# Formation energy, lattice parameter a and longitudinal speed of sound for a set of crystals of space group Pm-3m that contain nitrogen

Listed below are 6 crystals of space group Pm-3m that contain nitrogen with their formation energy, lattice parameter a and longitudinal speed of sound. These are calculated values, obtained with SevenNet-0 in SevenNet.

\begin{tabular}{lrrr}
\hline
crystal & formation energy (eV/atom) & a (Å) & longitudinal speed of sound (km/s) \\
\hline
Li3IrN & 0.488 & 3.87 & 3.1 \\
Ga3AlN4 & -0.382 & 4.22 & 8.2 \\
YGa3N4 & -0.364 & 4.50 & 7.2 \\
ZrHf3N4 & -1.766 & 4.56 & 5.8 \\
Zr3HfN4 & -1.726 & 4.60 & 6.8 \\
Ca3GeN & -0.789 & 4.83 & 5.9 \\
\hline
\end{tabular}

The longitudinal speed of sound is highest for Ga3AlN4 and lowest for Li3IrN, at 8.2 km/s and 3.1 km/s. I see no clear relation between the lattice parameter a and the longitudinal speed of sound in this table.